## Table of effective hole mass, effective electron mass and band gap, crystals that contain sulfur

Set: 16 crystals that contain sulfur. Quantities: effective hole mass, effective electron mass and band gap. Source: PBE calculations in GPAW. Geometry relaxation was done separately, using r2SCAN. Mean atomic mass comes from the formula, not from the calculations.

```
crystal	structure	hole mass (mₑ)	electron mass (mₑ)	mean atomic mass (u)	band gap (eV)
Tl3AsSe2S	Cm	0.4	0.356	125.44	0.7
Cd4TeSe2S	Cm	0.2	0.064	95.91	0.4
Bi5Sb3S12	Pm	2.8	0.390	89.74	1.3
ZnCd9Hg2S12	Cm	0.3	0.107	77.62	0.9
Al2Hg3S6	R3	0.6	0.196	77.10	1.1
SnSeS	Cc	0.9	0.325	76.58	1.6
Zn2Cd3HgS6	Cm	0.3	0.119	71.75	0.9
Lu2VAsS8	I-4m2	1.2	0.743	61.02	0.8
ZnBe5Cd3Hg3S12	P31m	0.4	0.165	59.76	0.8
Ga2CdS4	I-4	0.5	0.218	54.30	2.3
MgBeCd2S4	P3m1	0.5	0.212	48.30	1.7
HfP2S6	Fdd2	1.5	1.585	48.09	2.3
Mg3Zn2BeCd2S8	Cmm2	0.6	0.219	43.37	2.4
Mg3Be3Cd2S8	Cmm2	0.6	0.259	36.33	2.9
K2LiVS4	Fddd	2.0	1.714	33.04	1.6
Mg3Al2S6	R3	2.1	0.301	29.02	2.9
```

Top of the range in effective electron mass: K2LiVS4, 1.714 mₑ. Bottom: Cd4TeSe2S, 0.064 mₑ. A larger effective hole mass usually goes with a larger effective electron mass in this table. Compare Al2Hg3S6 and Tl3AsSe2S. Al2Hg3S6 has the larger effective hole mass, 0.6 mₑ against 0.4 mₑ. Its effective electron mass, 0.196 mₑ, is still smaller than the 0.356 mₑ of Tl3AsSe2S. Mg3Al2S6 and Lu2VAsS8 are another exception. Mg3Al2S6 has the larger effective hole mass, 2.1 mₑ against 1.2 mₑ. Yet its effective electron mass is smaller, 0.301 mₑ against 0.743 mₑ. Split the table by whether the crystals contain cadmium. The 8 that do have a mean effective electron mass of 0.170 mₑ. The others have 0.701 mₑ.